# Sheets that contain bromine: work function and mean nearest-neighbour distance

Listed here are work function and mean nearest-neighbour distance for 9 sheets that contain bromine. They were obtained from calculations with VASP 6.6.1 at the rev-vdW-DF2 level.

| crystal | form | work function (eV) | mean nearest-neighbour distance (Å) |
|---|---|---|---|
| CoNiBr4 | 2 layers | 6.027 | 2.5366 |
| VFeBr6 | single layer | 5.975 | 2.5143 |
| CoSBr | 2 layers | 5.886 | 2.2868 |
| VBr3 | 2 layers | 5.728 | 2.5275 |
| PdBr2 | 2 layers | 5.658 | 2.6400 |
| NiSBr | 2 layers | 5.619 | 2.3007 |
| FeNi2Br6 | 2 layers | 5.524 | 2.5448 |
| FeBr2 | parallel, Br over Fe | 5.418 | 2.6020 |
| TiBrO | single layer | 5.066 | 2.2148 |

At the upper end of the work function range is CoNiBr4 with 6.027 eV. At the lower end is TiBrO with 5.066 eV. No clear relation between the mean nearest-neighbour distance and the work function is apparent in this table.